### Calculated change in volume per atom and distance to the site's neighbours for point defects in crystals that contain phosphorus

PBEsol calculations in VASP gave the change in volume per atom and distance to the site's neighbours listed here for 8 point defects in crystals that contain phosphorus.

```
crystal    crystal structure                      defect  change in volume (%)  mean distance to neighbours (Å)
Ga4As3P                  R3m                    8.33% Te                 2.781                            2.670
Al3Ga3PN5               P3m1   O-doped, cell of 36 atoms                 1.112                            2.031
AlGa3SbP3               P3m1  Mg-doped, cell of 32 atoms                 0.570                            2.525
Al5GaP3N3                 Cm   C-doped, cell of 36 atoms                 0.410                            1.966
TaNbP2                  Imm2  Ti-doped, cell of 36 atoms                −0.132                            2.497
GaIn2AsP2               P3m1                      25% Si                −0.408                            2.507
AlGa2InP4              P-42m  Si-doped, cell of 32 atoms                −0.671                            2.289
AlTlAsP                 P3m1  Cd-doped, cell of 36 atoms                −1.188                            2.554
```

Of the crystals listed, Ga4As3P with 8.33% Te had the largest change in volume per atom, 2.781 %, and Cd-doped AlTlAsP the smallest change in volume per atom, −1.188 %. In this set, distance to the site's neighbours and change in volume per atom appeared unrelated.